### Maximum atomic spin moment and maximum gap near the Fermi level of point defects in crystals that contain oxygen

Here are 8 point defects in crystals that contain oxygen with their maximum atomic spin moment and maximum gap near the Fermi level. Every value comes from an HSE03 calculation in the unnamed code. The crystal structures were relaxed beforehand with r2SCAN, a different method from the one used here.

```
crystal     crystal structure                             defect  max. spin moment of an atom (μB)  max. gap near the Fermi level (eV)
Ba2LaNbO6                C2/m       La vacancy, cell of 39 atoms                               0.6                                2.27
Ba2LaTaO6                 R-3  Ta interstitial, cell of 31 atoms                               0.2                                2.52
Na2LiRh3O6               C2/m       Na vacancy, cell of 35 atoms                               0.1                                2.58
Zr3Hf3N4O6                 Cm                            11.1% V                               0.8                                2.65
GeSnO4                   Cmmm          V-doped, cell of 24 atoms                               0.8                                2.97
GaBO3                    R-3c         Ge-doped, cell of 40 atoms                               0.1                                3.65
ZrTiO4                   C2/m         Nb-doped, cell of 36 atoms                               0.4                                4.06
LuAsO4               I4_1/amd       Lu vacancy, cell of 47 atoms                               0.3                                4.79
```

In this table, maximum atomic spin moment and maximum gap near the Fermi level show no clear relation.